Computed minimum optical phonon frequency and volume per atom of crystals that contain silicon

The table lists 8 crystals that contain silicon. For each, it gives the minimum optical phonon frequency and volume per atom. The values were calculated with MACE-MPA-0 in MACE 0.3.16.

```
crystal     structure  min. optical phonon at Γ (cm⁻¹)  volume per atom (Å³)
Si14GeSn        P-42m                             86.9                21.480
Si2GeSn          P3m1                             76.4                24.750
CdSiSbN          P3m1                             66.2                21.646
FeSiPb           Ima2                             60.8                17.282
SiGe3Sn6          R3m                             24.4                30.078
ZrNb3Si4         Pmm2                            -61.6                16.292
Zr3Ti4VSi8       Pmm2                            -80.8                15.749
Ag3Pt3Si2        Pmmm                            -97.4                15.772
```

A higher minimum optical phonon frequency generally went with a larger volume per atom. This was a tendency, not a strict rule. Compare Si14GeSn with SiGe3Sn6. The minimum optical phonon frequency of Si14GeSn was 86.9 cm⁻¹, that of SiGe3Sn6 was 24.4 cm⁻¹. The volume per atom came to 21.480 Å³ and 30.078 Å³. So the volume per atom of Si14GeSn was smaller, against the tendency. The 3 crystals that contain germanium had a mean minimum optical phonon frequency of 62.6 cm⁻¹. The others averaged -22.6 cm⁻¹. The minimum optical phonon frequency was highest for Si14GeSn (86.9 cm⁻¹) and lowest for Ag3Pt3Si2 (-97.4 cm⁻¹). The table listed imaginary frequencies as negative numbers. So each negative entry pointed to an instability. The structure was not stable in this form.